### Table of elastic constant C11, elastic constant C12 and mean nearest-neighbour distance for crystals of three elements

The table below lists the elastic constant C11, elastic constant C12 and mean nearest-neighbour distance of 7 crystals of three elements, all calculated with MACE-MPA-0 in MACE.

```
crystal    structure  C11 (GPa)  C12 (GPa)  mean nearest-neighbour distance (Å)
CoIrGe      P6_3/mmc      378.2      251.8                                2.478
Mo5Ge6Pb        P3m1       57.9       57.2                                2.607
La4Y2O9           R3      188.7      126.1                                2.360
Ta3Co7Mo3        R3m      341.0      166.1                                2.475
Mn2FeSb        F-43m      151.6      105.8                                2.603
Hf3C2N        I4/mmm      565.5      174.9                                2.281
Al2CuIr       P4/mmm      223.7      154.4                                2.584
```

Of all the crystals here, Mo5Ge6Pb has the lowest elastic constant C11, 57.9 GPa, and Hf3C2N the highest, 565.5 GPa. Crystals with a higher elastic constant C11 mostly have a higher elastic constant C12 as well, though not in every case. Compare Hf3C2N and CoIrGe: Hf3C2N has an elastic constant C11 of 565.5 GPa and CoIrGe one of 378.2 GPa, so Hf3C2N has the higher elastic constant C11. Its elastic constant C12 is lower, though: 174.9 GPa for Hf3C2N, 251.8 GPa for CoIrGe.